Below are 7 crystals of space group R-3m that contain silicon. The columns give their mean nearest-neighbour distance and density of states near the Fermi level. These values come from PBE calculations in VASP. Unlike the other values, the mean atomic mass is not computed. It comes from the formula alone.

```
crystal     mean nearest-neighbour distance (Å)  mean atomic mass (u)  DOS within 0.2 eV of the Fermi level (states/eV per atom)
TaWSi2                                    2.527                   105                                                       0.75
Co2PtRuSi4                                2.457                    66                                                       0.48
CoAuSi4                                   2.357                    61                                                       0.36
Zr2SiC                                    2.447                    56                                                       0.36
Ti2Si                                     2.475                    41                                                       0.54
TiSi                                      2.704                    38                                                       0.83
Si3C                                      2.030                    24                                                       0.20
```

The mean nearest-neighbour distance mostly grows with the density of states near the Fermi level. A few crystals may break this pattern. The density of states near the Fermi level ranges from 0.20 states/eV per atom to 0.83 states/eV per atom. The low end is Si3C. The high end is TiSi.